**Surface energy and mean nearest-neighbour distance for a set of films with (10-10) faces**

The table below lists surface energy and mean nearest-neighbour distance for 13 films with (10-10) faces, all calculated at the MACE-MPA-0+D3(BJ) level with MACE 0.3.16.

| crystal | crystal structure | film | surface energy (J/m²) | mean nearest-neighbour distance (Å) |
|---|---|---|---|---|
| GaSiO3(10-10) | P-31m | 8.1 Å | 1.295 | 1.75 |
| AlInCu2O4(10-10) | P-3m1 | 10.6 Å | 0.766 | 1.90 |
| AlInO3(10-10) | P6_3/mmc | 8.5 Å | 1.219 | 1.91 |
| Al3GaIn2N6(10-10) | P31m | 14.8 Å | 1.823 | 1.92 |
| Sc2GaInO6(10-10) | P-3m1 | 5.8 Å | 1.185 | 2.01 |
| YAuO2(10-10) | P6_3/mmc | 9.2 Å | 1.034 | 2.08 |
| InN(10-10) | wurtzite | 15.3 Å | 1.571 | 2.14 |
| CdO(10-10) | wurtzite | 12.6 Å | 0.917 | 2.17 |
| MgS(10-10) | P6_3mc | 7.0 Å | 0.784 | 2.39 |
| Al3In3Sb2AsP3(10-10) | P31m | 12.6 Å | 0.436 | 2.48 |
| In6SbAs2P3(10-10) | P31m | 6.4 Å | 0.642 | 2.57 |
| GaSb(10-10) | wurtzite | 7.6 Å | 0.582 | 2.62 |
| MgZnCdTe3(10-10) | P6_3mc | 3.9 Å | 0.333 | 2.69 |

Among these crystals, MgZnCdTe3(10-10) has the largest mean nearest-neighbour distance (2.69 Å) and GaSiO3(10-10) the smallest (1.75 Å). As a rule, a higher surface energy goes along with a smaller mean nearest-neighbour distance in this table. The trend does not hold for InN(10-10) and AlInCu2O4(10-10). Although InN(10-10) has the higher surface energy (1.571 J/m² against 0.766 J/m²), its mean nearest-neighbour distance is larger: 2.14 Å against 1.90 Å.